In the following table, 6 sulfur-doped crystals that contain bromine are compared by their change in volume per atom, distance to the site's neighbours and substitution energy, as calculated with MACE-MPA-0+D3(BJ) in MACE.

| crystal | crystal structure | defect | change in volume (%) | mean distance to neighbours (Å) | substitution energy (eV) |
|---|---|---|---|---|---|
| Cs3RbI2Br2 | R-3m | S-doped, cell of 32 atoms | -0.07 | 3.45 | 2.138 |
| Rb2IBr | P4/mmm | S-doped, cell of 32 atoms | 0.37 | 3.25 | 1.992 |
| KBr | R-3m | S-doped, −2.4% biaxial strain in the (111) plane, cell of 32 atoms | -1.14 | 3.08 | 2.662 |
| CdHgI2Br2 | P-4m2 | S-doped, cell of 24 atoms | -0.61 | 2.44 | 1.602 |
| Al2Se2BrCl | Pmm2 | S-doped, −1.2% biaxial strain in the (001) plane, cell of 24 atoms | 0.20 | 2.24 | 1.116 |
| NaLiNb2Br12 | Pc | S-doped, cell of 32 atoms | -0.42 | 2.18 | 1.295 |

At 2.662 eV, S-doped KBr has the highest substitution energy in the table, and S-doped Al2Se2BrCl, at 1.116 eV, has the lowest. Across the table, the distance to the site's neighbours is usually larger where the substitution energy is higher. The tendency does not hold for S-doped KBr and S-doped Cs3RbI2Br2: S-doped KBr has the higher substitution energy of the two, 2.662 eV against 2.138 eV, but its distance to the site's neighbours, 3.08 Å, is smaller than that of S-doped Cs3RbI2Br2, 3.45 Å.

All defects considered are neutral. Their energies are given for atoms exchanged with the pure elements.